### Results for films with (110) faces: ionisation energy and band gap

The following table gives 13 films with (110) faces together with their ionisation energy and band gap, as obtained from r2SCAN calculations run in VASP. The structures themselves come from an earlier relaxation with PBEsol, not from the method used for the properties.

```
crystal,crystal structure,film,ionisation energy (eV),band gap (eV)
Mg2Sn(110),antifluorite,9.5 Å,3.845,0.54
GaSb(110),zinc blende,13.0 Å,4.667,0.65
CaH2(110),fluorite,17.1 Å,2.955,0.89
TiSnS4(110),Imma,5.0 Å,6.234,1.01
GaAs(110),zinc blende,10.1 Å,5.159,1.01
AlAs(110),zinc blende,10.0 Å,5.625,1.07
Si(110),C2/m,"13.9 Å, H-capped",4.842,1.25
SiC(110),zinc blende,"7.7 Å, H-capped",5.331,2.44
SnC(110),zinc blende,"7.1 Å, H-capped",4.726,2.45
AgGaS2(110),I-42d,4.0 Å,6.488,2.90
AlN(110),zinc blende,6.2 Å,5.981,2.97
NaPN2(110),I-42d,7.0 Å,5.434,3.33
CaCl2(110),fluorite,9.4 Å,6.614,5.21
```

At one end of the range is CaCl2(110), whose ionisation energy is highest in the table at 6.614 eV, and at the other end is CaH2(110), whose ionisation energy is lowest, at 2.955 eV. Crystals with a larger band gap tend to have a higher ionisation energy as well, although the trend is not strict. One exception is worth pointing out: SnC(110) has a larger band gap than TiSnS4(110) (2.45 eV against 1.01 eV), but its ionisation energy is lower, 4.726 eV compared with 6.234 eV.